## Status of the band gap and maximum atomic spin moment calculations for crystals of three elements

I have now computed band gap and maximum atomic spin moment for 7 crystals of three elements with PBEsol+U, running SIESTA 5.4.2, and the results are collected in the following table. For the structures I used geometries previously relaxed with PBE. Mean atomic masses follow from the formulas alone. They are not output of the calculations.

```
crystal             mean atomic mass (u)  band gap (eV)  max. spin moment of an atom (μB)
HfVO4 (P-4m2)                         49          0.000                              1.11
RbNiI3 (P6_3/mmc)                    105          1.557                              1.53
RbNiBr3 (P6_3/mmc)                    77          2.277                              1.60
MgNiO2 (P-3m1)                        29          2.184                              1.74
RbNiF3 (P6_3/mmc)                     40          4.683                              1.75
BiFeO3 (R3c)                          63          2.135                              4.05
SrMnF4 (I4/mcm)                       36          3.303                              4.73
```

On the whole, a larger maximum atomic spin moment is mostly found in the crystals whose band gap is larger. The trend does not hold for RbNiBr3 and BiFeO3. Although the band gap of RbNiBr3 is larger (2.277 eV compared with 2.135 eV), its maximum atomic spin moment of 1.60 μB is smaller than the 4.05 μB of BiFeO3.

RbNiF3 comes out with the largest band gap in the table, 4.683 eV, while the smallest band gap, 0.000 eV, belongs to HfVO4. Averaged over the 3 crystals that contain oxygen, the band gap is 1.440 eV. For the rest it is 2.955 eV.